The density of states near the Fermi level and mean nearest-neighbour distance given below were computed for 11 single layers at the r2SCAN+D3(BJ)-ATM level, with the unnamed code used for all runs.

| crystal | DOS within 0.2 eV of the Fermi level (states/eV per atom) | mean nearest-neighbour distance (Å) |
|---|---|---|
| TaS2 | 0.72 | 2.47 |
| Ta5Te2 | 0.60 | 2.87 |
| NbMoSe4 | 0.54 | 2.55 |
| ReMoS4 | 0.53 | 2.38 |
| NbSnS4 | 0.45 | 2.50 |
| VWS4 | 0.44 | 2.36 |
| TaSnS4 | 0.39 | 2.49 |
| TaWS4 | 0.35 | 2.42 |
| TiTeSe | 0.33 | 2.62 |
| SnTeS | 0.28 | 2.73 |
| Nb2PdSe2S4 | 0.17 | 2.43 |

The lowest density of states near the Fermi level is obtained for Nb2PdSe2S4 (0.17 states/eV per atom) and the highest density of states near the Fermi level for TaS2 (0.72 states/eV per atom). No clear relation between density of states near the Fermi level and mean nearest-neighbour distance is seen in this table.